Table of Young's modulus, elastic constant C44, maximum zone-centre phonon frequency without LO shift and formation energy for crystals that contain antimony

The table lists the Young's modulus, elastic constant C44, maximum zone-centre phonon frequency without LO shift and formation energy of 11 crystals that contain antimony, calculated with PET-MAD-S 1.6+D3(BJ) in UPET 0.3.1.

```
crystal,Young's modulus (GPa),C44 (GPa),"max. phonon at Γ, no LO shift (cm⁻¹)",formation energy (eV/atom)
Bi5SbTe6 (P3m1),40.63,22,161.5,-0.216
BiSbTe3 (R3m),40.47,20,169.3,-0.220
Al2InSb3 (I-4m2),61.61,32,327.1,-0.208
LiSbBr4 (R-3m),28.90,16,241.4,-0.874
In2SbP (R3m),62.09,21,322.8,-0.227
BiSbSe3 (R3m),52.43,22,202.8,-0.366
Al5Sb2P3 (R3m),94.32,34,455.4,-0.439
Bi3SbSe6 (R3m),50.12,21,201.4,-0.408
BiSbS3 (R3m),53.71,21,283.6,-0.411
Ga7InSb8 (P3m1),72.38,23,228.3,-0.192
AlSb (wurtzite),69.08,22,332.3,-0.216
```

There is a tendency for the Young's modulus to be higher when the elastic constant C44 is higher. Bi5SbTe6 and In2SbP run counter to this tendency. The elastic constant C44 of Bi5SbTe6 (22 GPa) exceeds that of In2SbP (21 GPa), whereas the Young's modulus of Bi5SbTe6 (40.63 GPa) is lower than that of In2SbP (62.09 GPa). Also compare Al2InSb3 with AlSb. Although the elastic constant C44 of Al2InSb3 is higher (32 GPa versus 22 GPa), its Young's modulus is lower (61.61 GPa versus 69.08 GPa). The elastic constant C44 ranges from 16 GPa for LiSbBr4 to 34 GPa for Al5Sb2P3. For the 3 entries that contain aluminium, the mean elastic constant C44 comes to 29 GPa. The other entries average 21 GPa.